**Crystals that contain zirconium: Young's modulus and Poisson's ratio**

This brief covers 12 crystals that contain zirconium. Their Young's modulus and Poisson's ratio were calculated with EAM, run in LAMMPS. Unlike the other columns, the mean atomic mass comes from the formula alone.

| crystal | structure | Young's modulus (GPa) | mean atomic mass (u) | Poisson's ratio |
|---|---|---|---|---|
| ZrTiW12 | Cmmm | 327 | 168 | 0.29 |
| ZrW2Mo | P2/m | 275 | 139 | 0.30 |
| ZrTaMo | Cmmm | 176 | 123 | 0.34 |
| ZrAg5 | F-43m | 99 | 105 | 0.35 |
| ZrMo2 | cubic Laves | 238 | 94 | 0.33 |
| ZrCu4Pd3 | Im-3m | 72 | 83 | 0.41 |
| Zr3Cu4Pd | Im-3m | 104 | 79 | 0.36 |
| ZrCu | CsCl type | 108 | 77 | 0.34 |
| Zr2Co3Ni | R-3m | 170 | 70 | 0.32 |
| Zr2FeNi3 | R-3m | 191 | 69 | 0.30 |
| MgZr2Ti | P4/mmm | 89 | 64 | 0.35 |
| Zr3Al3NiCu2 | P-62m | 86 | 60 | 0.38 |

The Young's modulus and the Poisson's ratio broadly run in opposite directions: crystals with a higher Young's modulus generally have a lower Poisson's ratio. Compare Zr3Cu4Pd with MgZr2Ti: the Young's modulus is 104 GPa against 89 GPa, so higher for Zr3Cu4Pd, while the Poisson's ratio of Zr3Cu4Pd is higher, 0.36 against 0.35. Of the entries, 4 contain copper. Their mean Poisson's ratio is 0.37, compared with 0.32 for the others. Of all the entries, ZrCu4Pd3 has the highest Poisson's ratio, at 0.41. The lowest Poisson's ratio, 0.29, is found for ZrTiW12.